Using vdW-DF-cx in SIESTA, we computed the electron affinity and minimum direct gap of 7 films with (001) faces. The table summarizes what came out. The structures used here were first relaxed with PBE. The tabulated values were then calculated on those fixed structures.

```
crystal         crystal structure                     film  electron affinity (eV)  minimum direct gap (eV)
Zr5S2O8(001)                    –   14 Å, S at the surface                     4.6                    2.053
ScAl2InO6(001)             P2_1/c                    7.7 Å                     4.8                    1.268
ZrO2(001)                       –   14 Å, O at the surface                     2.7                    3.088
Si2Ge(001)                   C2/m         19.2 Å, H-capped                     3.7                    0.851
Zr5Se2O8(001)                   –  14 Å, Se at the surface                     4.6                    1.572
SiGeO4(001)                P2_1/c                    9.4 Å                     4.6                    2.470
Si(001)                   diamond         13.7 Å, H-capped                     4.0                    1.000
```

The electron affinity spans a range from 2.7 eV for ZrO2(001) up to 4.8 eV for ScAl2InO6(001). In this table, minimum direct gap and electron affinity show no clear relation to each other.